The data set contains 17 crystals of space group Cmcm that contain fluorine. For each, the band gap, formation energy and density were calculated with PBEsol, using VASP.

```
crystal  band gap (eV)  formation energy (eV/atom)  density (g/cm³)
NaCoF3             0.0                     -2.0876             4.15
NaFeF3             0.0                     -2.2146             3.94
NdCN2F             0.2                     -1.6515             5.48
BiCN2F             1.5                     -0.5290             7.06
ScCN2F             1.8                     -1.5675             3.34
GdCN2F             2.0                     -1.7110             6.08
LaCN2F             2.6                     -1.7602             5.09
MgHgHF3            2.8                     -1.8500             5.91
NaPF4              3.7                     -2.4310             2.32
MgCdHF3            4.1                     -2.1051             4.31
MgZnHF3            4.8                     -2.1817             3.80
Mg3CdF8            5.1                     -3.1912             3.89
NaMgF3             6.7                     -3.2302             3.14
NaAlF4             6.7                     -3.3491             2.91
LiMgF3             7.2                     -3.2548             3.00
RbBF4              7.6                     -3.0359             2.66
NaBF4              8.0                     -2.9672             2.53
```

The band gap falls steadily down the group in the series MgZnHF3 4.8 eV, MgCdHF3 4.1 eV, MgHgHF3 2.8 eV. The formation energy and the band gap broadly move in opposite directions: where the formation energy is higher, the band gap is usually smaller. One case that departs from this is LaCN2F, whose formation energy of -1.7602 eV/atom exceeds the -2.2146 eV/atom of NaFeF3, while its band gap of 2.6 eV is larger than the 0.0 eV of NaFeF3. A similar formation energy does not imply a similar band gap: NaFeF3 (-2.2146 eV/atom, 0.0 eV) and MgZnHF3 (-2.1817 eV/atom, 4.8 eV) are an example. The mean band gap is 1.6 eV for the 5 crystals that contain carbon and 4.7 eV for the rest of the table.